Minimum direct gap, electron affinity and ionisation energy of films that contain phosphorus

For 9 films that contain phosphorus, minimum direct gap, electron affinity and ionisation energy were computed using HSE06@PBE in GPAW, and the results are collected below. All calculations start from structures relaxed with PBEsol.

```
crystal	crystal structure	film	minimum direct gap (eV)	electron affinity (eV)	ionisation energy (eV)
ZnGaPS(11-20)	R3m	3.8 Å	3.55	3.013	6.5
MgSiP2(010)	Pna2_1	4.0 Å	2.45	4.008	6.4
AlInAsP(11-20)	R3m	4.1 Å	2.72	3.382	6.0
AlGa2As2P(11-20)	P3m1	4.0 Å	2.62	3.402	5.9
AlIn2P3(11-20)	P3m1	8.1 Å	2.34	3.794	5.9
AlGaInP3(010)	Imm2	9.9 Å	2.13	4.141	5.8
AlGa3As2P2(010)	Cm	7.9 Å	2.26	3.872	5.7
Ga2InP3(100)	I-4m2	7.9 Å	2.28	3.831	5.6
BP(10-10)	wurtzite	8.3 Å	2.56	4.071	5.5
```

Crystals with a larger electron affinity mostly have a smaller minimum direct gap, though not in every case. BP(10-10) and Ga2InP3(100) go against this: BP(10-10) has the larger electron affinity (4.071 eV against 3.831 eV), yet its minimum direct gap is larger, 2.56 eV against 2.28 eV. Of all entries, ZnGaPS(11-20) has the largest minimum direct gap (3.55 eV) and AlGaInP3(010) the smallest (2.13 eV).